# Crystals that contain magnesium: density and volume per atom

Here we turn to 13 crystals that contain magnesium. Their density and volume per atom, as calculated with PBEsol in VASP, are listed in the table that follows. The mean atomic mass in the table is not a result of the calculations but follows directly from the formula.

| crystal | structure | density (g/cm³) | mean atomic mass (u) | volume per atom (Å³) |
|---|---|---|---|---|
| MgW | Cmmm | 10.35 | 104.1 | 16.70 |
| MgSnSb2 | P3m1 | 4.66 | 96.6 | 34.41 |
| MgSnSb2 | P-4m2 | 4.67 | 96.6 | 34.36 |
| MgI2 | fluorite | 4.53 | 92.7 | 33.95 |
| Mg3BiSb | Cm | 5.03 | 80.7 | 26.66 |
| CsMgBiO3 | R3m | 5.03 | 69.0 | 22.78 |
| Ca3Mg | Cu3Au type | 1.70 | 36.1 | 35.31 |
| Mg7ZnS8 | P1 | 2.31 | 30.7 | 22.14 |
| SrMg3O4 | P4mm | 3.95 | 28.1 | 11.81 |
| MgSi | Cmcm | 2.35 | 26.2 | 18.49 |
| K4Mg3ZnF12 | P-1 | 3.39 | 26.1 | 12.81 |
| Mg2BeS3 | P-3m1 | 2.74 | 25.6 | 15.55 |
| MgC2 | CdI2 type | 3.20 | 16.1 | 8.35 |

The density is highest for MgW, where it reaches 10.35 g/cm³, and lowest for Ca3Mg, where it comes to 1.70 g/cm³. On the whole, crystals with a higher density also tend to have a higher mean atomic mass, although the trend is not without exceptions.

K4Mg3ZnF12 is one case that doesn't fit. Its density of 3.39 g/cm³ is higher than the 1.70 g/cm³ of Ca3Mg. Its mean atomic mass of 26.1 u is lower than the 36.1 u of Ca3Mg. One might expect Ca3Mg, with its heavier atoms, to be denser than K4Mg3ZnF12. It is less dense because its volume per atom is 35.31 Å³, compared with 12.81 Å³ for K4Mg3ZnF12, and density is the mean atomic mass divided by this volume.